### Data brief on films with (100) faces: mean nearest-neighbour distance and surface energy

Below are the mean nearest-neighbour distance and surface energy of 10 films with (100) faces, each calculated with PET-OMAD-S+D3(BJ) using UPET 0.3.1.

```
crystal,crystal structure,film,mean nearest-neighbour distance (Å),surface energy (J/m²)
GaAlSb2(100),P-4m2,6.5 Å,2.63,0.8
KAuCl4(100),I4/mcm,10.6 Å,2.42,0.2
SrCaTi2O6(100),I-42m,8.1 Å,1.97,1.6
ScNbO4(100),Pmn2_1,10.2 Å,1.90,1.4
SnSiO4(100),Pmn2_1,5.9 Å,1.76,1.4
AlB2N3(100),Imm2,5.5 Å,1.55,2.3
ZnCdHgTe3(100),Imm2,9.0 Å,2.67,0.5
Al5AsP4(100),I-4,13.2 Å,2.34,1.8
Al4GaSb5(100),Imm2,4.4 Å,2.61,0.8
NaZnAs(100),P4/nmm,6.2 Å,2.61,0.9
```

For surface energy, the range runs from 0.2 J/m² for KAuCl4(100) up to 2.3 J/m² for AlB2N3(100). The surface energy and the mean nearest-neighbour distance tend to move in opposite directions in this table. I note an exception in GaAlSb2(100) and KAuCl4(100). The surface energy is 0.8 J/m² for GaAlSb2(100) and 0.2 J/m² for KAuCl4(100), and the mean nearest-neighbour distance is 2.63 Å and 2.42 Å, so the mean nearest-neighbour distance of GaAlSb2(100) is larger.